The 9 crystals that contain strontium in the table are listed with their effective electron mass and band gap. These were obtained from calculations with rSCAN in VASP. The geometries come from an earlier relaxation with PBEsol. The mean atomic mass is not a calculated result. It follows from the formula.

\begin{tabular}{lrrrr}
\hline
crystal & structure & electron mass (mₑ) & band gap (eV) & mean atomic mass (u) \\
\hline
BaSrHf2O6 & P4/mmm & 0.482 & 4.3 & 67.79 \\
BaSrHf2O6 & Fm-3m & 0.477 & 4.2 & 67.79 \\
Sr2ZrHfO6 & Pmm2 & 0.600 & 4.1 & 54.09 \\
BaSrZr2O6 & P4/mmm & 0.510 & 3.8 & 50.34 \\
BaSrZr2O6 & Fm-3m & 0.501 & 3.8 & 50.34 \\
Sr2ZrSnO6 & Pmm2 & 0.334 & 3.4 & 48.12 \\
BaSrTi2O6 & P4/mmm & 0.612 & 2.2 & 41.67 \\
Sr2TiPbO6 & I4/m & 0.391 & 2.1 & 52.63 \\
Sr2GaSbO6 & Fm-3m & 0.224 & 1.8 & 46.27 \\
\hline
\end{tabular}

Highest value of band gap: BaSrHf2O6 (P4/mmm), 4.3 eV. Lowest value: Sr2GaSbO6, 1.8 eV. In most cases, a crystal whose mean atomic mass is higher also has a larger band gap. Compare Sr2TiPbO6 with Sr2ZrSnO6: the mean atomic mass is 52.63 u and 48.12 u, so Sr2TiPbO6 has the higher mean atomic mass. The band gap of Sr2TiPbO6 (2.1 eV) is nevertheless smaller than that of Sr2ZrSnO6 (3.4 eV). Series with one element going down a group: BaSrTi2O6 2.2 eV, BaSrZr2O6 (P4/mmm) 3.8 eV, BaSrHf2O6 (P4/mmm) 4.3 eV. The band gap rises throughout. Averaged over the 3 crystals that contain hafnium, the band gap is 4.2 eV. Averaged over the others, it is 2.9 eV.